For 7 point defects in crystals that contain silicon, the table gives the defect formation energy and maximum atomic spin moment as calculated with PBEsol in CP2K 2026.2.

| crystal | crystal structure | defect | defect formation energy (eV) | max. spin moment of an atom (μB) |
|---|---|---|---|---|
| Si3Ge5 | R3m | Si vacancy (site 2 of 3), cell of 31 atoms | 1.95 | 0.00 |
| Si3N4 | P6_3/m | N vacancy (site 2 of 2), cell of 27 atoms | 5.83 | 0.26 |
| Y2Si2O7 | C2/m | Y interstitial, cell of 34 atoms | 3.91 | 0.34 |
| ZnCdSiO4 | I2_12_12_1 | Cd-on-Si antisite, cell of 28 atoms | 9.62 | 0.49 |
| SiO2 | P3_121 | Cu interstitial, cell of 28 atoms | 4.53 | 0.62 |
| HfSiC2 | R3m | Hf vacancy, cell of 27 atoms | 7.73 | 0.75 |
| Li2SiO3 | Cmc2_1 | Si vacancy, cell of 35 atoms | 11.21 | 0.89 |

The defect formation energy is highest for the Si vacancy in Li2SiO3 (11.21 eV) and lowest for the Si vacancy in Si3Ge5 (1.95 eV). As a tendency, a larger maximum atomic spin moment is found together with a higher defect formation energy. Against this tendency, the N vacancy in Si3N4 has a higher defect formation energy than the Y interstitial in Y2Si2O7 (5.83 eV and 3.91 eV) and still a smaller maximum atomic spin moment (0.26 μB and 0.34 μB). All defects are neutral. Their energies are given for exchange of atoms with the pure elements.